### Table of band gap and volume per atom for crystals of space group P-3m1 that contain oxygen

The table lists the calculated band gap and volume per atom of 10 crystals of space group P-3m1 that contain oxygen, obtained with PBEsol in Quantum ESPRESSO 7.5.

| crystal | band gap (eV) | volume per atom (Å³) |
|---|---|---|
| LaYSc2O6 | 3.258 | 14.026 |
| AgAuO2 | 0.000 | 13.401 |
| ScIn2Cu3O6 | 0.557 | 13.193 |
| ScIn3O6 | 1.216 | 13.040 |
| MgHfIn2O6 | 1.489 | 12.555 |
| ZnCd5O6 | 0.000 | 12.426 |
| In2O3 | 0.683 | 12.255 |
| YGa2InO6 | 1.918 | 11.903 |
| HfSn2O6 | 1.486 | 10.869 |
| HfTi2O6 | 1.550 | 9.576 |

No consistent connection between volume per atom and band gap appears in the table.